Tabulated elastic constant C12 and band gap of crystals that contain iodine

Calculations with r2SCAN in VASP 6.6.1 provided the elastic constant C12 and band gap of 11 crystals that contain iodine, which are listed in the table below.

```
crystal           C12 (GPa)  band gap (eV)
KTlI2 (P-3m1)            12           3.42
NaI (rock salt)           7           4.49
SrI2 (fluorite)           9           3.59
NaLaBiI (P4/mmm)         37           0.25
AgI (rock salt)          30           1.15
RbIO3 (R3m)              18           3.18
Cu2HgI4 (I-42m)          20           0.88
K2ReI6 (Fm-3m)           10           1.25
CsI (CsCl type)           6           4.49
InI (CsCl type)          12           1.17
Cs2HfI6 (Fm-3m)           8           2.50
```

Crystals with a higher elastic constant C12 tend to have a smaller band gap. The trend does not hold for KTlI2 and Cs2HfI6. Although the elastic constant C12 of KTlI2 is higher, at 12 GPa compared with 8 GPa, its band gap is larger: 3.42 eV against 2.50 eV. With 37 GPa, the elastic constant C12 of NaLaBiI is the highest in the table. That of CsI, 6 GPa, is the lowest.